Computed maximum zone-centre phonon frequency without LO shift and lattice parameter a for crystals of space group P-43n

For 6 crystals of space group P-43n, the table reports the maximum zone-centre phonon frequency without LO shift and lattice parameter a as calculated with MACE-MPA-0 in MACE.

| crystal | max. phonon at Γ, no LO shift (cm⁻¹) | a (Å) |
|---|---|---|
| K3SbO4 | 705.9 | 7.03 |
| Ag3NO4 | 677.2 | 5.92 |
| Ag3PO4 | 904.8 | 6.13 |
| Na3SbO4 | 716.2 | 6.30 |
| Ag3AsO4 | 701.3 | 6.26 |
| Au3SbO4 | 538.8 | 6.35 |

No crystal here exceeds K3SbO4 in lattice parameter a (7.03 Å), and none falls below Ag3NO4 (5.92 Å). The maximum zone-centre phonon frequency without LO shift and the lattice parameter a show no clear relation in this table. The mean lattice parameter a is 6.56 Å for the 3 crystals that contain antimony and 6.10 Å for all other entries. The lattice parameter a climbs steadily along Ag3NO4 5.92 Å, Ag3PO4 6.13 Å, Ag3AsO4 6.26 Å, where a single element descends its group.